**Results for films with (11-20) faces: density of states near the Fermi level and work function**

We calculated density of states near the Fermi level and work function for 11 films with (11-20) faces. The method was r2SCAN and the program was GPAW 26.7.0. The results are collected in the table below. The atomic positions and cell shapes had already been relaxed with PBE. The present calculations start from those structures.

```
crystal         crystal structure    film  DOS within 0.2 eV of the Fermi level (states/eV per atom)  work function (eV)
GaSe(11-20)             NiAs type  13.4 Å                                                       0.19               4.980
Si4GePb(11-20)               P3m1   6.1 Å                                                       0.24               4.638
Si5C(11-20)                  P3m1   5.4 Å                                                       0.25               4.987
MoB2(11-20)                  R-3m   4.5 Å                                                       0.30               4.920
ZnCd(11-20)               WC type  10.2 Å                                                       0.30               3.999
SrAlGe(11-20)               P-6m2   6.5 Å                                                       0.35               3.622
YGa2(11-20)                P6/mmm  10.6 Å                                                       0.59               4.398
HfGa(11-20)               WC type   7.8 Å                                                       0.75               3.152
TiAl(11-20)               WC type   8.6 Å                                                       0.78               3.393
NbN(11-20)                WC type   4.4 Å                                                       0.79               3.844
CaAlSi(11-20)               P-6m2   4.2 Å                                                       0.98               3.849
```

For most crystals here, the density of states near the Fermi level and the work function change in opposite directions. A higher density of states near the Fermi level usually comes with a smaller work function. CaAlSi(11-20) and HfGa(11-20) go against this tendency. CaAlSi(11-20) has the higher density of states near the Fermi level of the two (0.98 states/eV per atom and 0.75 states/eV per atom), but its work function of 3.849 eV is larger than that of HfGa(11-20), which is 3.152 eV. It helps to look at a subset. Among the crystals, 3 contain aluminium. Their mean work function is 3.621 eV, against 4.365 eV for the remaining ones.